Crystals of four elements compared by mean nearest-neighbour distance, minimum direct gap and effective hole mass

We calculated the mean nearest-neighbour distance, minimum direct gap and effective hole mass of 15 crystals of four elements with PBE, using VASP, and list them in the table. Only the mean atomic mass is not a calculated result. It is obtained from the formula.

\begin{tabular}{lrrrr}
\hline
crystal & mean atomic mass (u) & mean nearest-neighbour distance (Å) & minimum direct gap (eV) & hole mass (mₑ) \\
\hline
Cs2CdAu4S4 (Ibam) & 117.7 & 2.5957 & 2.15 & 2.52 \\
CaZnCdTe3 (P3m1) & 100.1 & 2.8061 & 0.85 & 0.44 \\
Mg2BeCd2Te5 (R3m) & 92.0 & 2.7199 & 1.34 & 0.32 \\
CsRbMg2Br6 (P-6m2) & 74.6 & 2.9271 & 3.92 & 1.52 \\
Mg3Cd4Se5S2 (R3m) & 70.1 & 2.5860 & 0.89 & 0.35 \\
BaTiH2Se2 (Pmm2) & 57.5 & 2.2556 & 0.66 & 0.37 \\
La2GaInO6 (R-3) & 55.8 & 2.1040 & 3.18 & 1.62 \\
Li4CuAgSb2 (R3m) & 55.3 & 2.7702 & 0.41 & 0.11 \\
Ba3Ti2SnO9 (Cmmm) & 51.4 & 2.1753 & 2.32 & 1.21 \\
Li2BiSbO4 (Pmma) & 51.1 & 2.1445 & 0.76 & 0.55 \\
HfSi2PbO8 (I-4m2) & 47.5 & 1.7373 & 1.12 & 2.49 \\
ScInCu2O4 (P-31m) & 43.9 & 1.9298 & 1.23 & 2.54 \\
K3Nb2SbO9 (P4/mmm) & 37.9 & 2.1760 & 1.57 & 1.47 \\
Nb2VSbO10 (Pm) & 37.0 & 1.8725 & 1.19 & 3.04 \\
KLiNb2O6 (R32) & 32.8 & 2.0905 & 1.91 & 2.05 \\
\hline
\end{tabular}

- The effective hole mass ranges from 0.11 mₑ for Li4CuAgSb2 up to 3.04 mₑ for Nb2VSbO10.
- On the whole, the effective hole mass is smaller where the mean nearest-neighbour distance is larger, although the rule is not strict.
- Cs2CdAu4S4 and Li2BiSbO4 provide a counterexample. The mean nearest-neighbour distance of Cs2CdAu4S4 is larger (2.5957 Å against 2.1445 Å), but the effective hole mass of Cs2CdAu4S4 is larger (2.52 mₑ against 0.55 mₑ).
- Another counterexample follows from comparing CsRbMg2Br6 with Mg3Cd4Se5S2. Although the mean nearest-neighbour distance of CsRbMg2Br6 is larger (2.9271 Å against 2.5860 Å), the effective hole mass of CsRbMg2Br6 is larger, with 1.52 mₑ compared with 0.35 mₑ for Mg3Cd4Se5S2.
- For Cs2CdAu4S4 and Mg3Cd4Se5S2, the mean nearest-neighbour distances nearly agree at 2.5957 Å and 2.5860 Å, while the effective hole masses, 2.52 mₑ and 0.35 mₑ, are clearly apart.
- The mean effective hole mass is 1.87 mₑ for the 8 crystals that contain oxygen and 0.80 mₑ for those that do not.